Here we compare 8 point defects in crystals that contain copper. For each, the table gives the distance to the site's neighbours, substitution energy and change in volume per atom. These were calculated with N12, using VASP.

| crystal | crystal structure | defect | mean distance to neighbours (Å) | substitution energy (eV) | change in volume (%) |
|---|---|---|---|---|---|
| CuBC4N4 | P-43m | Ag-doped, cell of 40 atoms | 2.2111 | 0.854 | 4.415 |
| TiAlCu2 | Heusler | Zr-doped, cell of 32 atoms | 2.6825 | -0.160 | 1.456 |
| CuInS2 | P-4m2 | As-doped, cell of 32 atoms | 2.4412 | 1.441 | 0.866 |
| Cu2ZnSnSe4 | I-42m | Li-doped, cell of 40 atoms | 2.4895 | -1.456 | 0.499 |
| AlCu2BS4 | I-4 | Zn-doped, cell of 32 atoms | 2.2874 | 1.256 | 0.458 |
| Ga2CuAsSe2 | I-4m2 | Ge-doped, cell of 54 atoms | 2.3860 | 1.002 | -0.044 |
| Cu2HgSnSe4 | I-42m | In-doped, cell of 40 atoms | 2.5925 | -0.018 | -0.193 |
| Cu2GeSe2S | Cmc2_1 | N-doped, cell of 36 atoms | 1.9459 | 1.484 | -2.994 |

- Crystals with a higher substitution energy mostly have a smaller distance to the site's neighbours. This is a tendency, not a strict rule.
- One exception is As-doped CuInS2 against Ag-doped CuBC4N4. As-doped CuInS2 has the higher substitution energy (1.441 eV against 0.854 eV). Yet its distance to the site's neighbours is larger: 2.4412 Å against 2.2111 Å.
- N-doped Cu2GeSe2S has the highest substitution energy here, 1.484 eV. Li-doped Cu2ZnSnSe4 has the lowest, -1.456 eV.
- Among the crystals that contain sulfur, 3 in all, the mean substitution energy is 1.394 eV. Among the remaining ones it is 0.044 eV.

Each defect is neutral. The reference for its energy is exchange of atoms with the pure elements.